Calculated maximum shift of a host atom, defect formation energy and outward shift of the neighbours for 12 gallium vacancies in crystals that contain oxygen (SevenNet-l3i5, SevenNet 0.13.0).

```
crystal    crystal structure                                      defect  max. shift of a host atom (Å)  defect formation energy (eV)  mean outward shift of neighbours (Å)
GaCuO2              P6_3/mmc                Ga vacancy, cell of 31 atoms                           0.19                          6.21                                 0.114
LuGaO3                    Cm  Ga vacancy (4-fold site), cell of 29 atoms                           0.49                          7.82                                 0.293
TiGa2O5                 C2/c                Ga vacancy, cell of 31 atoms                           0.42                          8.02                                 0.205
AlGaIn2O6                 R3                Ga vacancy, cell of 39 atoms                           0.23                          8.20                                 0.146
MgGaInO4                 R3m                Ga vacancy, cell of 27 atoms                           0.39                          8.23                                 0.168
Al3GaO6                   R3                Ga vacancy, cell of 39 atoms                           0.19                          8.33                                 0.123
Ga3InO6                   R3  Ga vacancy (site 1 of 3), cell of 39 atoms                           0.35                          8.69                                 0.201
AlGaO3                    Cm  Ga vacancy (4-fold site), cell of 29 atoms                           0.15                          8.93                                 0.040
MgGa2O4                 Imma  Ga vacancy (4-fold site), cell of 27 atoms                           0.24                          9.02                                 0.219
AlGa3O6                   Cm  Ga vacancy (site 1 of 3), cell of 29 atoms                           0.42                          9.09                                 0.198
Ga4GeO8                 C2/m  Ga vacancy (6-fold site), cell of 25 atoms                           0.26                          9.54                                 0.163
Na2AlGaO4                 Pc                Ga vacancy, cell of 31 atoms                           0.29                          9.59                                 0.224
```

- Range of defect formation energy: from 6.21 eV for the Ga vacancy in GaCuO2 up to 9.59 eV for the Ga vacancy in Na2AlGaO4.
- In this table the defect formation energy and the outward shift of the neighbours show no clear relation.
- Similar defect formation energy, different outward shift of the neighbours: the Ga vacancy in AlGaO3 has 8.93 eV and 0.040 Å, the Ga vacancy in MgGa2O4 has 9.02 eV and 0.219 Å.